## Crystals that contain oxygen, calculated effective electron mass and minimum direct gap

For 15 crystals that contain oxygen, we calculated the effective electron mass and minimum direct gap with PBE, using CP2K. The results are collected in the table below. We did not relax the structures with the same method: that step was done with PBE+D3(BJ).

| crystal | structure | electron mass (mₑ) | minimum direct gap (eV) |
|---|---|---|---|
| ZnSnO3 | C2/m | 0.233 | 1.56 |
| SnTeSeO8 | P3m1 | 0.340 | 1.04 |
| HfSiGe2O8 | Pmm2 | 0.349 | 2.61 |
| LuAlO3 | P3m1 | 0.363 | 2.72 |
| ZnSiO3 | C2/m | 0.366 | 2.75 |
| ScAlO3 | P3m1 | 0.449 | 3.58 |
| KNbSb2O6 | P4mm | 0.548 | 1.17 |
| ZrTe2O8 | P-3m1 | 0.588 | 2.75 |
| BaZrI2O2 | P4mm | 0.674 | 1.85 |
| ZrGePb2O6 | Pmm2 | 0.746 | 1.97 |
| TaNbH2O6 | R3 | 0.782 | 2.87 |
| CaZrI2O2 | P4mm | 0.785 | 2.36 |
| TaVMo2O11 | R3m | 0.801 | 1.29 |
| NbIBrO | C2 | 0.821 | 0.86 |
| ZrPbI2O2 | P4mm | 0.843 | 2.05 |

For these crystals, knowing the minimum direct gap tells you little about the effective electron mass.